Ionisation energy, electron affinity, surface energy and minimum direct gap for a set of films that contain oxygen

For 10 films that contain oxygen, ionisation energy, electron affinity, surface energy and minimum direct gap were computed at the r2SCAN level using the unnamed code and are summarized in the table.

| crystal | crystal structure | film | ionisation energy (eV) | electron affinity (eV) | surface energy (J/m²) | minimum direct gap (eV) |
|---|---|---|---|---|---|---|
| InAgO2(11-20) | R-3m | 9.8 Å | 5.2 | 4.39 | 1.036 | 0.826 |
| InHO2(100) | Pmn2_1 | 11.7 Å | 6.5 | 4.37 | 1.411 | 2.164 |
| MgGaInO4(11-20) | R3m | 8.4 Å | 6.2 | 3.84 | 1.355 | 2.336 |
| GaInO3(100) | C2/m | 6.4 Å | 7.0 | 4.42 | 0.560 | 2.648 |
| KAgSiO3(001) | C2/c | 10.0 Å | 4.1 | 1.53 | -0.137 | 2.671 |
| ScAl2InO6(001) | P2_1/c | 5.1 Å | 6.6 | 3.70 | 1.132 | 2.888 |
| SrZrTiPbO6(100) | I-4 | 11.4 Å | 6.0 | 3.15 | 1.137 | 2.919 |
| ScVO4(101) | I4_1/a | 8.8 Å | 6.7 | 3.72 | 0.938 | 3.111 |
| Mg5Zn2O7(001) | C2/m | 13.2 Å | 4.7 | 2.11 | 1.599 | 3.236 |
| TaAlO4(010) | Pbcn | 16.9 Å | 7.3 | 3.55 | 1.459 | 3.828 |

The largest electron affinity is found for GaInO3(100), the smallest electron affinity for KAgSiO3(001). The data show a general trend of electron affinity falling with increasing minimum direct gap. For ScVO4(101) and KAgSiO3(001) the trend does not hold: ScVO4(101) has the larger minimum direct gap (3.111 eV, 2.671 eV for KAgSiO3(001)), and its electron affinity of 3.72 eV is larger than the 1.53 eV of KAgSiO3(001). Mean electron affinity: 4.14 eV for the 5 crystals that contain indium, 2.81 eV for the rest.